Computed band gap and electron affinity of films with (11-20) faces

Calculations with PySCF at the PBEsol+D3(BJ) level supply the band gap and electron affinity of the 6 films with (11-20) faces assembled in the table. All crystals were first relaxed at the PBEsol level, and these structures were then used throughout.

| crystal | crystal structure | film | band gap (eV) | electron affinity (eV) |
|---|---|---|---|---|
| Al2AsP(11-20) | R3m | 5.9 Å | 0.207 | 5.162 |
| Al2In3As2P3(11-20) | R3m | 8.2 Å | 1.243 | 4.167 |
| HgPbTeS(11-20) | R3m | 9.6 Å | 1.283 | 3.687 |
| Cd2AsCl(11-20) | P3m1 | 4.4 Å | 1.796 | 3.720 |
| Al3In2P5(11-20) | R3m | 4.0 Å | 2.033 | 3.821 |
| HgCdTe2(11-20) | P3m1 | 4.6 Å | 2.207 | 3.127 |

The electron affinity spans the range from 3.127 eV for HgCdTe2(11-20) to 5.162 eV for Al2AsP(11-20). On the whole, the electron affinity and the band gap move in opposite directions: where the electron affinity is larger, the band gap is usually smaller. A counterexample is provided by Al3In2P5(11-20), whose electron affinity is larger than that of HgPbTeS(11-20) (3.821 eV against 3.687 eV) while its band gap is larger (2.033 eV against 1.283 eV). Those 3 crystals in the table that contain phosphorus show a mean electron affinity of 4.383 eV, the rest one of 3.511 eV.